## Estimated Vickers hardness, Poisson's ratio and volume per atom of crystals that contain phosphorus

All values in the following table come from PET-OMat-S calculations in UPET 0.3.1 and give the estimated Vickers hardness, Poisson's ratio and volume per atom of 15 crystals that contain phosphorus.

```
crystal,structure,estimated Vickers hardness (GPa),Poisson's ratio,volume per atom (Å³)
Ga5AsP3N,Imm2,7.80,0.240,19.28
Al6P5N,P31m,7.58,0.270,18.67
Ga4AsP3,Cm,6.95,0.235,21.57
AlGa2AsP2,P3m1,6.81,0.240,21.77
Al3Ga2As3P2,Cm,6.34,0.248,22.46
Al2InP3,Cmc2_1,6.20,0.266,22.50
AlGaInP3,Imm2,6.14,0.262,22.59
Al3AsPN,P3m1,5.65,0.314,17.96
AlGa3InAs4P,Cm,5.42,0.252,24.18
AlGa5Sb3As2P,Pm,5.06,0.237,26.27
AlIn5P6,Pm,5.00,0.274,25.39
Ga3In3SbAs2P3,Pm,4.78,0.258,26.08
Ga5Sb4P,R3m,4.45,0.244,28.14
GaIn4As3P2,R3m,4.31,0.273,27.23
Al2In4Sb3P3,P3m1,4.02,0.272,29.20
```

Crystals with a larger volume per atom mostly have a lower estimated Vickers hardness, although the trend is not strict. One exception to this is AlGa2AsP2, which has a larger volume per atom than Al3AsPN (21.77 Å³ against 17.96 Å³), yet its estimated Vickers hardness of 6.81 GPa is higher than the 5.65 GPa of Al3AsPN.